### A table of density of states near the Fermi level and maximum atomic spin moment for crystals of space group P6_3/mmc

Each row is one of 7 crystals of space group P6_3/mmc, and the columns give its density of states near the Fermi level and maximum atomic spin moment as calculated with LDA using FLEUR MaX-R8.1. All structures had first been relaxed with a separate method, PBE.

| crystal | DOS within 0.2 eV of the Fermi level (states/eV per atom) | max. spin moment of an atom (μB) |
|---|---|---|
| MnInPt | 0.654 | 3.675 |
| MnGaPt | 0.663 | 3.360 |
| MnPtGe | 0.703 | 3.380 |
| TiCuBi | 1.245 | 0.366 |
| CsCuCl3 | 1.294 | 0.000 |
| Mn3Sn | 1.281 | 1.516 |
| CsCoCl3 | 0.916 | 2.449 |

Among these crystals, MnInPt has the lowest density of states near the Fermi level (0.654 states/eV per atom) and CsCuCl3 the highest (1.294 states/eV per atom). Crystals with a larger maximum atomic spin moment mostly have a lower density of states near the Fermi level. MnGaPt and MnPtGe break the rule: MnPtGe has a larger maximum atomic spin moment (3.380 μB against 3.360 μB) and still a higher density of states near the Fermi level (0.703 states/eV per atom against 0.663 states/eV per atom). The 3 crystals that contain platinum have a mean density of states near the Fermi level of 0.673 states/eV per atom, the others one of 1.184 states/eV per atom.